This table contains mean nearest-neighbour distance and in-plane Young's modulus of 12 single layers. The values come from PBE calculations run in VASP.

<table>
<tr><th>crystal</th><th>mean nearest-neighbour distance (Å)</th><th>in-plane Young's modulus (N/m)</th></tr>
<tr><td>GeSnO4</td><td>1.983</td><td>129</td></tr>
<tr><td>ZnSnO2</td><td>2.081</td><td>24</td></tr>
<tr><td>P</td><td>2.221</td><td>52</td></tr>
<tr><td>GaSe</td><td>2.474</td><td>65</td></tr>
<tr><td>GeSnS4</td><td>2.474</td><td>72</td></tr>
<tr><td>ZnCl2</td><td>2.489</td><td>30</td></tr>
<tr><td>GaTe</td><td>2.587</td><td>53</td></tr>
<tr><td>SnS2</td><td>2.598</td><td>65</td></tr>
<tr><td>GeSb2S4</td><td>2.661</td><td>82</td></tr>
<tr><td>CdCl2</td><td>2.676</td><td>24</td></tr>
<tr><td>ScSbTeSe2</td><td>2.789</td><td>61</td></tr>
<tr><td>SnBiSbTe4</td><td>3.106</td><td>71</td></tr>
</table>

Similar in-plane Young's modulus does not imply similar mean nearest-neighbour distance: GeSnS4 (72 N/m, 2.474 Å) and SnBiSbTe4 (71 N/m, 3.106 Å) are an example. No clear relation between in-plane Young's modulus and mean nearest-neighbour distance is seen in this table. Separating the 3 crystals that contain germanium from the others gives mean in-plane Young's moduli of 94 N/m and 49 N/m, respectively.